**Worked example: density of states near the Fermi level and Fermi velocity of crystals of two elements**

Here are 7 crystals of two elements together with their density of states near the Fermi level and Fermi velocity. These values are calculated, not measured: the method is LDA, and the program is CP2K. The structures used here were relaxed beforehand with rev-vdW-DF2. Note the difference in kind here: the mean atomic mass comes from the formula alone, not from the calculations.

| crystal | structure | mean atomic mass (u) | DOS within 0.2 eV of the Fermi level (states/eV per atom) | mean Fermi velocity (×10⁵ m/s) |
|---|---|---|---|---|
| FeS | P4/nmm | 44.0 | 0.534 | 3.123 |
| FeTe | P4/nmm | 91.7 | 0.669 | 3.264 |
| FeBr2 | CdI2 type | 71.9 | 1.052 | 1.066 |
| CrBr2 | CdI2 type | 70.6 | 1.248 | 1.391 |
| CrTe2 | P-3m1 | 102.4 | 0.508 | 5.173 |
| FeS | NiAs type | 44.0 | 1.080 | 2.490 |
| FeCl2 | R-3m | 42.2 | 0.810 | 1.435 |

If we sort by Fermi velocity, CrTe2 comes out on top with 5.173 ×10⁵ m/s and FeBr2 ends up last with 1.066 ×10⁵ m/s. In most rows, the density of states near the Fermi level is lower when the Fermi velocity is higher. This is a tendency rather than a strict rule. A departure from this is found for FeTe and FeS (P4/nmm). Although the Fermi velocity of FeTe is higher (3.264 ×10⁵ m/s versus 3.123 ×10⁵ m/s), its density of states near the Fermi level is higher (0.669 states/eV per atom versus 0.534 states/eV per atom).